**Calculated density and mean nearest-neighbour distance of crystals of space group I4/mmm**

Here are the density and mean nearest-neighbour distance of 12 crystals of space group I4/mmm, as obtained from r2SCAN calculations with VASP 6.6.1.

```
crystal       density (g/cm³)  mean nearest-neighbour distance (Å)
Pb3SeS2                 7.661                                2.979
SrLi2Si2                2.450                                2.668
Sc2FeGe2Sn4             6.645                                2.658
SrRh2Ge2                7.624                                2.619
NbAl5Pt2                8.395                                2.591
AlSe                    4.381                                2.478
Mn2Ga                   8.724                                2.406
Sr2Ti2As2OF2            4.939                                2.373
Cu5Cl4F                 4.807                                2.314
Zr2Ta3C5               11.001                                2.230
Ta2VC3                 11.742                                2.147
CaN2                    2.959                                1.621
```

Of all entries, Pb3SeS2 has the largest mean nearest-neighbour distance (2.979 Å), while the mean nearest-neighbour distance of CaN2 is smallest (1.621 Å). In this table the mean nearest-neighbour distance and the density show no clear relation. Compare SrLi2Si2 and SrRh2Ge2: almost equal in mean nearest-neighbour distance (2.668 Å vs. 2.619 Å), yet the density differs clearly (2.450 g/cm³ vs. 7.624 g/cm³).